Calculations with r2SCAN in VASP 6.6.1 provided the band gap on the k-point mesh and maximum atomic spin moment of 16 crystals that contain caesium, which are listed in the table below. Before these calculations, all structures were relaxed with PBE+U. Zero stands for any gap under 0.1 eV.

| crystal | gap on the k-point mesh (eV) | max. spin moment of an atom (μB) |
|---|---|---|
| CsNaMnO3 (Cmcm) | 1.12 | 2.73 |
| Cs4MnFe3F12 (R-3m) | 0.66 | 4.61 |
| CsLaV2O7 (P4/mmm) | 0.49 | 0.00 |
| Cs6VSiF14 (Cmmm) | 0.82 | 0.96 |
| Cs2MnZnF6 (P4/mmm) | 3.27 | 4.61 |
| CsNa2Ni2F7 (I4/mmm) | 3.19 | 1.73 |
| CsKCo2F8 (P4/nmm) | 1.28 | 3.19 |
| CsMnBe3F9 (P-6c2) | 4.44 | 4.65 |
| Cs2VO3F (Pnma) | 3.89 | 0.00 |
| CsNiPtF5 (Imma) | 1.19 | 1.74 |
| Cs3Mn2O4 (Fddd) | 0.00 | 4.18 |
| CsRbCo2F8 (P4/nmm) | 1.29 | 3.19 |
| Cs2CrAg3O4 (Ibam) | 0.00 | 1.85 |
| CsSc2CrF10 (Pmma) | 2.62 | 2.87 |
| CsZnCoF6 (Imma) | 1.00 | 3.21 |
| CsFePtF5 (Imma) | 0.88 | 3.72 |

Splitting the table by whether the crystals contain fluorine gives a mean band gap on the k-point mesh of 2.04 eV for those 12 and 0.40 eV for the rest. Knowing the band gap on the k-point mesh of a crystal in this table gives no clear indication of its maximum atomic spin moment.